**Ionisation energy and electron affinity for a set of films that contain arsenic**

The table below holds the ionisation energy and electron affinity for 13 films that contain arsenic. All values are computed with LDA in GPAW. The structures used here had already been relaxed with PBEsol.

```
crystal          crystal structure                    film  ionisation energy (eV)  electron affinity (eV)
Al3InAs4(010)                   Cm                   4.1 Å                   5.562                   3.785
GaAlAs2(11-20)                   –  8 Å, As at the surface                   5.395                   4.383
Al2InAs2P(100)               I-4m2                   6.1 Å                   5.317                   5.203
Ga5As3P2(100)                 Imm2                   7.9 Å                   5.305                   4.315
Ga3AsP2(100)                Cmc2_1                  17.5 Å                   5.305                   4.144
Ga2AsN(11-20)                 P3m1                   5.4 Å                   5.241                   4.735
Ga3SbAsP(11-20)               P3m1                   6.1 Å                   5.197                   5.024
RhAsTe(001)                  P2_13                  12.3 Å                   5.006                   4.916
Ga5Sb3AsP(100)                   –   8 Å, P at the surface                   4.971                   4.211
Ga2SbAs(11-20)                 R3m                   8.3 Å                   4.934                   4.222
In2SbAs(010)                    Cm                  20.1 Å                   4.713                   4.443
Ti2Rh2AsP(110)                   –   8 Å, P at the surface                   4.296                   4.215
BaZnAsF(100)                P4/nmm                   8.4 Å                   3.805                   2.880
```

The ionisation energy ranges from 3.805 eV for BaZnAsF(100) up to 5.562 eV for Al3InAs4(010). The electron affinity and the ionisation energy do not follow each other in any clear way here. Averaged over the 3 crystals that contain aluminium, the ionisation energy is 5.425 eV. For the rest it is 4.877 eV.